Volume per atom and density of crystals of space group Fm-3m

The following table collects volume per atom and density for 12 crystals of space group Fm-3m. These are calculated values, obtained with PBE using the unnamed code. We should keep in mind that the mean atomic mass is taken from the formula. It is not a calculated result.

\begin{tabular}{lrrr}
\hline
crystal & mean atomic mass (u) & volume per atom (Å³) & density (g/cm³) \\
\hline
GaSb3 & 108.75 & 25.67 & 7.04 \\
Ba2CeSnO6 & 62.95 & 16.16 & 6.47 \\
Cs2ScRuC6N6 & 35.50 & 19.83 & 2.97 \\
YTl2OsC6N6 & 52.75 & 21.39 & 4.09 \\
CuH3 & 16.64 & 5.35 & 5.16 \\
Mg8O7 & 20.43 & 10.42 & 3.26 \\
BaRhH6 & 30.79 & 17.34 & 2.95 \\
Bi3F & 161.48 & 26.50 & 10.12 \\
B & 10.81 & 6.52 & 2.75 \\
HfBi2I6 & 150.87 & 41.17 & 6.08 \\
Sr2AlBO6 & 30.90 & 10.18 & 5.04 \\
BaO3 & 46.33 & 15.69 & 4.90 \\
\hline
\end{tabular}

- There is a tendency in the table for the volume per atom to be larger where the mean atomic mass is higher.
- An exception is Ba2CeSnO6. Its mean atomic mass (62.95 u) is higher than that of Cs2ScRuC6N6 (35.50 u), while its volume per atom (16.16 Å³) is smaller than that of Cs2ScRuC6N6 (19.83 Å³).
- Of all the crystals listed, HfBi2I6 has the largest volume per atom, at 41.17 Å³. The smallest volume per atom belongs to CuH3, at 5.35 Å³.